The table lists the elastic constant C11, bulk modulus and mean nearest-neighbour distance of 19 crystals that contain antimony, calculated with PET-MAD-S 1.6 in UPET. Calculations of this kind say nothing about synthesisability. Some of the crystals listed are known only on paper.

| crystal | structure | C11 (GPa) | bulk modulus (GPa) | mean nearest-neighbour distance (Å) |
|---|---|---|---|---|
| In3SbAsP | P3m1 | 87.92 | 53.10 | 2.6280 |
| WSbAs3 | R-3c | 180.31 | 90.50 | 2.5581 |
| In3Sb2P | I-4m2 | 85.46 | 49.03 | 2.7111 |
| AlGaTlSb3 | P3m1 | 77.33 | 45.51 | 2.7021 |
| In5Sb3As2 | R3m | 80.00 | 47.52 | 2.7149 |
| AlSb | wurtzite | 93.34 | 51.79 | 2.6752 |
| Cs2AuSbBr6 | P4/mmm | 54.49 | 21.96 | 2.9681 |
| NaSbTeSe | R3m | 62.07 | 31.53 | 2.9878 |
| K2Mg2SbP | P3m1 | 60.01 | 23.07 | 2.9038 |
| AlIn4Sb5 | R3m | 78.98 | 44.84 | 2.7787 |
| Zr2GaSb3 | P-4m2 | 126.49 | 83.52 | 2.9241 |
| Ge2BiSb3Te8 | R3m | 65.17 | 44.38 | 3.0085 |
| GaIn4Sb2P3 | R3m | 86.53 | 53.75 | 2.5832 |
| AlIn3Sb2As2 | R3m | 85.30 | 50.62 | 2.6381 |
| ScIrSb | P-62m | 198.55 | 135.17 | 2.7430 |
| AlInSbN | R3m | 101.23 | 68.61 | 2.1546 |
| Al5Sb3As2 | R3m | 100.45 | 56.18 | 2.5502 |
| AgPdSnSb | P3m1 | 84.63 | 71.29 | 2.7462 |
| K5Ba2Sb3 | I4/mmm | 29.71 | 14.79 | 3.6193 |

Of all entries, the elastic constant C11 is highest for ScIrSb, at 198.55 GPa, and lowest for K5Ba2Sb3, at 29.71 GPa. Crystals with a higher elastic constant C11 tend to have a higher bulk modulus as well. AlSb has a higher elastic constant C11 than AgPdSnSb, 93.34 GPa against 84.63 GPa, but a lower bulk modulus, 51.79 GPa against 71.29 GPa. This runs against the trend.